Crystals of space group P-4m2 that contain oxygen and their band gaps

The following table contains calculated values: the band gaps of 8 crystals of space group P-4m2 that contain oxygen, obtained with revTPSS in VASP. All structures were first relaxed with PBEsol, and the calculations were then performed on them. The column with the mean atomic mass requires no calculation, since it is determined by the formula alone.

```
crystal    mean atomic mass (u)  band gap (eV)
Hf3GeO8                   61.34            4.9
Hf2GeSnO8                 56.36            4.3
HfGeSn2O8                 51.38            3.1
TaInO4                    59.96            2.7
GeSn3O8                   46.40            2.1
ScNbO4                    33.64            1.9
ScSbO4                    38.45            0.2
HfVO4                     48.90            0.0
```

The band gap is largest for Hf3GeO8, at 4.9 eV, and smallest for HfVO4, at 0.0 eV. In general, a higher mean atomic mass goes together with a larger band gap. Not every pair follows this pattern. For HfVO4 the mean atomic mass is 48.90 u and for ScNbO4 it is 33.64 u, so HfVO4 has the higher mean atomic mass, yet the band gap of HfVO4, 0.0 eV, is smaller than the 1.9 eV of ScNbO4. A mean band gap of 3.6 eV is found for the 4 crystals that contain germanium, compared with 1.2 eV for the rest.